Work function and density of states near the Fermi level of films with (110) faces

The table contains 6 films with (110) faces. For each crystal it shows the work function and density of states near the Fermi level, calculated with PBE+D3 in CP2K. The crystal structures were relaxed beforehand with a different method, PBE.

| crystal | crystal structure | film | work function (eV) | DOS within 0.2 eV of the Fermi level (states/eV per atom) |
|---|---|---|---|---|
| SrSi2(110) | I4_1/amd | 6.3 Å | 3.5 | 0.3 |
| LaB6(110) | Pm-3m | 14.7 Å | 5.0 | 0.2 |
| KTl2Bi(110) | Heusler | 8.6 Å | 3.1 | 0.4 |
| Cu(110) | fcc | 14.2 Å | 4.3 | 0.3 |
| MgAlAg2(110) | Heusler | 4.6 Å | 4.1 | 0.3 |
| In(110) | bcc | 10.8 Å | 3.7 | 0.5 |

As a rule of thumb for this table, the higher the density of states near the Fermi level, the smaller the work function. Not every pair of crystals follows it. Compare In(110) and SrSi2(110). In(110) has the higher density of states near the Fermi level, 0.5 states/eV per atom against 0.3 states/eV per atom. Its work function, however, is larger: 3.7 eV against 3.5 eV. Of all crystals in the table, LaB6(110) has the largest work function and KTl2Bi(110) the smallest.